## The substitution energy and distance to the site's neighbours of point defects in crystals that contain germanium

Calculations with SevenNet-0 in SevenNet gave the substitution energy and distance to the site's neighbours of 8 point defects in crystals that contain germanium. The table below shows the results.

| crystal | crystal structure | defect | substitution energy (eV) | mean distance to neighbours (Å) |
|---|---|---|---|---|
| Si3Ge | P3m1 | In-doped, cell of 64 atoms | 0.803 | 2.5696 |
| Si7Ge | P-42m | As-doped, −2.25% biaxial strain in the (001) plane, cell of 32 atoms | -0.263 | 2.4136 |
| Cu2GeS3 | Imm2 | Se-doped, cell of 30 atoms | 0.241 | 2.4127 |
| Si3Ge2 | R-3m | P-doped, cell of 30 atoms | -0.114 | 2.3918 |
| Mg2TiGeO6 | R3 | F-doped, cell of 40 atoms | -0.218 | 2.1842 |
| Si5Ge | I-4m2 | B-doped, cell of 30 atoms | 0.761 | 2.1555 |
| Si3GeSn2C4 | R3m | B-doped, cell of 30 atoms | -0.182 | 2.1286 |
| BaGeB2O6 | R-3 | N-doped, cell of 40 atoms | 4.580 | 1.4190 |

Among these crystals, the substitution energy is highest for N-doped BaGeB2O6 and lowest for As-doped Si7Ge. The values are 4.580 eV and -0.263 eV. These crystals show no clear trend in the substitution energy with the distance to the site's neighbours.

All defects here are neutral, and their energies refer to atoms exchanged with the pure elements.